### Calculated change in volume per atom and distance to the site's neighbours of point defects in crystals that contain bismuth

This page gives calculated change in volume per atom and distance to the site's neighbours for 10 point defects in crystals that contain bismuth. The calculations were done in UPET at the PET-OMat-S level.

```
crystal     crystal structure                      defect  change in volume (%)  mean distance to neighbours (Å)
InBi                   P4/nmm                    12.5% Ge                   0.3                             3.48
La4Bi3                  I-43d                    16.7% Mg                   0.1                             3.48
LiBi                   P4/mmm  Pb-doped, cell of 32 atoms                  −0.2                             3.28
ScBiSO2                 P-6m2  Cl-doped, cell of 30 atoms                   0.8                             3.00
In2Pd2Bi                 P3m1                      25% Pb                   2.7                             2.92
GaFe6Bi                 P-6m2  Cu-doped, cell of 24 atoms                   0.3                             2.69
Ca2NbBiO6                Amm2  Pb-doped, cell of 40 atoms                   0.1                             2.60
GaIn3BiAs3               Amm2  Si-doped, cell of 32 atoms                  −0.9                             2.58
BiSbO4                   C2/c                      25% Pb                   1.0                             2.31
BiFeO3                    R3c  Si-doped, cell of 30 atoms                  −4.3                             1.87
```

The change in volume per atom and the distance to the site's neighbours show no obvious trend against each other in this set. In terms of change in volume per atom, Si-doped BiFeO3 sits at the low end with −4.3 % and In2Pd2Bi with 25% Pb at the high end with 2.7 %.